# Crystals that contain molybdenum and their computed formation energy, density and longitudinal speed of sound

For 15 crystals that contain molybdenum, the following table gives the formation energy, density and longitudinal speed of sound. These values come from calculations with PET-OMAD-S, carried out in UPET.

```json
[
  {"crystal": "HfMoN2", "structure": "C2/m", "formation energy (eV/atom)": -1.100, "density (g/cm³)": 11.637, "longitudinal speed of sound (km/s)": 6.6},
  {"crystal": "HfMo5N6", "structure": "C2/m", "formation energy (eV/atom)": -0.771, "density (g/cm³)": 10.169, "longitudinal speed of sound (km/s)": 7.5},
  {"crystal": "TaMo3N4", "structure": "P2/m", "formation energy (eV/atom)": -0.760, "density (g/cm³)": 10.891, "longitudinal speed of sound (km/s)": 7.5},
  {"crystal": "MoP", "structure": "NiAs type", "formation energy (eV/atom)": -0.672, "density (g/cm³)": 7.485, "longitudinal speed of sound (km/s)": 7.1},
  {"crystal": "AlMoB", "structure": "Cmcm", "formation energy (eV/atom)": -0.483, "density (g/cm³)": 6.458, "longitudinal speed of sound (km/s)": 7.8},
  {"crystal": "TiMoSi2", "structure": "P-6m2", "formation energy (eV/atom)": -0.434, "density (g/cm³)": 5.689, "longitudinal speed of sound (km/s)": 6.6},
  {"crystal": "TiRuMo2CN", "structure": "Pmm2", "formation energy (eV/atom)": -0.387, "density (g/cm³)": 8.676, "longitudinal speed of sound (km/s)": 6.8},
  {"crystal": "WMoSi2Ge2", "structure": "Amm2", "formation energy (eV/atom)": -0.312, "density (g/cm³)": 9.454, "longitudinal speed of sound (km/s)": 6.4},
  {"crystal": "Mo4SiGe7", "structure": "Pm", "formation energy (eV/atom)": -0.293, "density (g/cm³)": 8.355, "longitudinal speed of sound (km/s)": 6.1},
  {"crystal": "Mo6SiGe", "structure": "Pm-3", "formation energy (eV/atom)": -0.288, "density (g/cm³)": 9.649, "longitudinal speed of sound (km/s)": 6.5},
  {"crystal": "Ti3Mo4", "structure": "C2/m", "formation energy (eV/atom)": -0.144, "density (g/cm³)": 8.109, "longitudinal speed of sound (km/s)": 5.4},
  {"crystal": "NbVMo2", "structure": "F-43m", "formation energy (eV/atom)": -0.084, "density (g/cm³)": 9.164, "longitudinal speed of sound (km/s)": 5.6},
  {"crystal": "Pd3Mo2", "structure": "Cmcm", "formation energy (eV/atom)": -0.059, "density (g/cm³)": 11.580, "longitudinal speed of sound (km/s)": 5.6},
  {"crystal": "NbRuMo2", "structure": "F-43m", "formation energy (eV/atom)": -0.044, "density (g/cm³)": 10.436, "longitudinal speed of sound (km/s)": 5.9},
  {"crystal": "AgMo3", "structure": "P2/m", "formation energy (eV/atom)": 0.342, "density (g/cm³)": 10.554, "longitudinal speed of sound (km/s)": 5.4}
]
```

The table suggests that the formation energy runs against the longitudinal speed of sound, so that a higher longitudinal speed of sound generally goes along with a lower formation energy. Compare AlMoB with HfMoN2: AlMoB has the higher longitudinal speed of sound, 7.8 km/s against 6.6 km/s, while its formation energy of −0.483 eV/atom is higher than the −1.100 eV/atom of HfMoN2. Among the crystals in the table, 4 contain nitrogen. Their mean longitudinal speed of sound is 7.1 km/s, whereas the mean for the others is 6.2 km/s.